# Table of minimum direct gap and effective electron mass for crystals that contain oxygen

For 8 crystals that contain oxygen, the minimum direct gap and effective electron mass were calculated with PBE using SIESTA, and the results are collected below. The mean atomic mass was obtained from the formula of each crystal, not calculated.

```
crystal	mean atomic mass (u)	minimum direct gap (eV)	electron mass (mₑ)
Ca2ScVO6 (I4/m)	27.2	1.596	0.968
LaIn2BO6 (R32)	47.5	1.120	0.391
MgSc2PbO6 (P-6m2)	41.7	0.896	0.574
CaZnO2 (P-4m2)	34.4	2.109	0.315
Ta3SbO10 (Pm)	58.9	1.480	0.641
ScZn3GaO6 (R3m)	37.0	1.302	0.225
GeO2 (I4/mmm)	34.9	2.437	0.346
AlGaO3 (P2_1)	28.9	3.161	0.409
```

- The mean atomic mass is usually lower where the minimum direct gap is larger.
- Ta3SbO10 runs against this trend: its minimum direct gap is larger than that of MgSc2PbO6 (1.480 eV against 0.896 eV), yet its mean atomic mass is higher (58.9 u against 41.7 u).
- The 3 crystals that contain scandium have a mean minimum direct gap of 1.265 eV, the others one of 2.061 eV.